# Calculated distance to the site's neighbours and change in volume per atom of manganese-doped crystals

For this exercise, the distance to the site's neighbours and change in volume per atom of 17 manganese-doped crystals were calculated with PET-OMat-S, using UPET 0.3.1, and collected in the table below.

| crystal | crystal structure | defect | mean distance to neighbours (Å) | change in volume (%) |
|---|---|---|---|---|
| Au | I4/mmm | Mn-doped, +1.6% biaxial strain in the (001) plane, cell of 27 atoms | 2.90 | -0.5 |
| ThNi | Pnma | Mn-doped, cell of 32 atoms | 2.90 | 0.0 |
| CdTe | P3_121 | Mn-doped, cell of 24 atoms | 2.78 | -1.1 |
| Al3Rh | Cu3Au type | Mn-doped, cell of 32 atoms | 2.73 | -0.1 |
| SrCu2Sb2 | Cmme | Mn-doped, cell of 30 atoms | 2.70 | 0.7 |
| VRu | CsCl type | Mn-doped, cell of 32 atoms | 2.65 | 0.1 |
| V | bcc | Mn-doped, cell of 32 atoms | 2.53 | -0.8 |
| Fe | bcc | Mn-doped, cell of 32 atoms | 2.44 | -0.3 |
| ZrTi2N3 | I4/mmm | Mn-doped, cell of 30 atoms | 2.25 | 0.3 |
| TaC | rock salt | Mn-doped, cell of 32 atoms | 2.19 | -0.9 |
| RuReB4 | P-6m2 | Mn-doped, cell of 24 atoms | 2.18 | -1.4 |
| TiTaC2 | R-3m | Mn-doped, cell of 28 atoms | 2.16 | -1.0 |
| Ti2CN | R-3m | Mn-doped, cell of 28 atoms | 2.11 | -1.1 |
| MgZn2CdO4 | Amm2 | Mn-doped, cell of 32 atoms | 2.09 | 0.7 |
| VCr3C4 | Pmmm | Mn-doped, cell of 32 atoms | 2.05 | 0.2 |
| NaCoO2 | P6_3/mmc | Mn-doped, cell of 32 atoms | 1.97 | 1.3 |
| SiC | zinc blende | Mn-doped, cell of 32 atoms | 1.92 | 0.2 |

A useful comparison was that of Mn-doped Ti2CN with Mn-doped MgZn2CdO4. Their distances to the site's neighbours of 2.11 Å and 2.09 Å were almost equal, while their changes in volume per atom of -1.1 % and 0.7 % were not. We found no clear connection between distance to the site's neighbours and change in volume per atom among these crystals. We split the table into the 5 crystals that contain carbon and the others. The mean distance to the site's neighbours was 2.09 Å for the first group and 2.51 Å for the second.